### Change in volume per atom and substitution energy computed for a set of carbon-doped crystals

We report the change in volume per atom and substitution energy of 12 carbon-doped crystals. All values were computed with SevenNet-l3i5+D3(BJ) in SevenNet 0.13.0.

```
crystal   crystal structure                     defect  change in volume (%)  substitution energy (eV)
LaBN2                   P-1  C-doped, cell of 24 atoms                   1.0                     4.156
BaSi6N8                Imm2  C-doped, cell of 30 atoms                   0.6                     3.921
Y2Sc3N5                C2/m  C-doped, cell of 30 atoms                   0.6                     3.418
SrTiO3     cubic perovskite  C-doped, cell of 40 atoms                   0.6                     7.772
GaAl3N4               Pm-3m  C-doped, cell of 32 atoms                   0.2                     3.696
InAlN2                 P3m1  C-doped, cell of 48 atoms                   0.6                     3.592
Ga4InN5                 I-4  C-doped, cell of 30 atoms                   0.5                     2.707
GaN             zinc blende  C-doped, cell of 32 atoms                   0.2                     2.832
Si3N4                  P31c  C-doped, cell of 28 atoms                   0.9                     3.944
Ga4As2PN                I-4  C-doped, cell of 32 atoms                   0.1                     0.933
InSe               P6_3/mmc  C-doped, cell of 32 atoms                  -2.6                     4.416
Ga5InN6                  R3  C-doped, cell of 24 atoms                   0.7                     2.579
```

The substitution energy spans from 0.933 eV for C-doped Ga4As2PN to 7.772 eV for C-doped SrTiO3. The change in volume per atom and the substitution energy show no clear relation in this table. The mean substitution energy is 2.549 eV over the 5 crystals that contain gallium. It is 4.460 eV over the remaining crystals.

The defects are neutral. Their energies refer to atoms exchanged with the pure elements.